Computed lattice parameter a and formation energy for crystals of space group P6_3mc that contain carbon

Calculations with PET-OMAD-S, carried out in UPET 0.3.1, provide the lattice parameter a and formation energy of the 15 crystals of space group P6_3mc that contain carbon listed in the table below.

| crystal | a (Å) | formation energy (eV/atom) |
|---|---|---|
| TaC | 3.40 | -0.0613 |
| TaInC2 | 3.56 | 0.5090 |
| WC | 3.16 | 0.5392 |
| TaGaC2 | 3.40 | 0.3198 |
| NbSiC2 | 3.21 | 0.1164 |
| VInC2 | 3.43 | 0.6594 |
| TiSiC2 | 3.20 | -0.0933 |
| NbInC2 | 3.58 | 0.5501 |
| TaGeC2 | 3.29 | 0.3553 |
| TaSiC2 | 3.22 | 0.0760 |
| SnC | 3.56 | 0.7551 |
| SiC | 3.08 | -0.2714 |
| VGaC2 | 3.28 | 0.4068 |
| ScTaInC | 3.20 | -0.6159 |
| WSiC2 | 3.09 | 0.2934 |

A tendency can be observed for the formation energy to be higher in crystals whose lattice parameter a is larger, though not without exceptions. TaC departs from this tendency: its lattice parameter a is larger than that of WC (3.40 Å against 3.16 Å), yet its formation energy is lower (-0.0613 eV/atom against 0.5392 eV/atom). In lattice parameter a, SiC and WSiC2 are almost equal, at 3.08 Å and 3.09 Å. In formation energy, by contrast, they differ distinctly, at -0.2714 eV/atom and 0.2934 eV/atom. Among these crystals, the formation energy is highest for SnC (0.7551 eV/atom) and lowest for ScTaInC (-0.6159 eV/atom). As one element is replaced by its heavier group neighbours (VInC2 0.6594 eV/atom, NbInC2 0.5501 eV/atom, TaInC2 0.5090 eV/atom), the formation energy declines steadily.